For 11 films that contain germanium I calculated the electron affinity, band gap and ionisation energy with r2SCAN in GPAW. The results are in the table that follows.

```
crystal	crystal structure	film	electron affinity (eV)	band gap (eV)	ionisation energy (eV)
HfGeO4(100)	Cmmm	12.9 Å	6.5	1.7	8.23
GeSnO4(001)	I4_1/a	8.0 Å	6.3	1.9	8.20
SiGeO4(001)	P-42_1m	16.8 Å	5.0	1.6	6.64
Ge2SiN4(010)	P2_1/m	7.6 Å	4.7	1.3	6.08
GeSnSe2(110)	Cmc2_1	4.2 Å	4.2	1.4	5.60
Si5Ge(100)	Imm2	7.8 Å, H-capped	3.4	1.4	4.82
Si2Ge(11-20)	P3m1	7.8 Å, H-capped	3.3	1.5	4.77
Si3Ge(110)	Cmcm	19.0 Å, H-capped	3.8	0.9	4.75
SiGe2(101)	I4_1/amd	11.6 Å, H-capped	3.3	1.2	4.57
Ge2Sn(100)	C2/m	18.9 Å, H-capped	4.1	0.2	4.35
Mg2Ge(110)	antifluorite	9.0 Å	3.3	0.6	3.93
```

No crystal in the table exceeds GeSnO4(001) in band gap (1.9 eV), and none falls below Ge2Sn(100) (0.2 eV). The data show a positive link between band gap and ionisation energy, although some crystals may not follow it. Not every crystal fits. Compared with Ge2SiN4(010), Si2Ge(11-20) has a larger band gap (1.5 eV versus 1.3 eV) but a lower ionisation energy (4.77 eV versus 6.08 eV). Mean band gap: 1.7 eV for the 3 crystals that contain oxygen, 1.1 eV for the others.